Calculated band gaps of crystals that contain bromine

Listed here are 8 crystals that contain bromine with their band gaps. The values were calculated with r2SCAN, using VASP 6.6.1. The calculations start from structures relaxed beforehand with PBEsol. The mean atomic mass requires no calculation beyond the formula itself.

```
crystal,band gap (eV),mean atomic mass (u)
CsSnI2Br (P4/mmm),0.2,117
CsLiPb2Br6 (P4/mmm),2.0,103
Cs2AgSbBr6 (Fm-3m),1.0,97
Ag5IBrCl3 (Imm2),1.2,85
NdBrO (P4/nmm),0.0,80
FeNiP2Br2 (Pm),0.0,56
K10BrN3 (P-6m2),0.0,37
NaAlBrN (R3m),0.0,36
```

Among the entries, 3 crystals contain caesium. Their mean band gap is 1.1 eV, while that of the others is 0.2 eV. As a rule, though not without exceptions, the crystals whose mean atomic mass is higher also have the larger band gap. One exception is CsSnI2Br: its mean atomic mass of 117 u is higher than the 85 u of Ag5IBrCl3, but its band gap, 0.2 eV, is smaller than that of Ag5IBrCl3, 1.2 eV.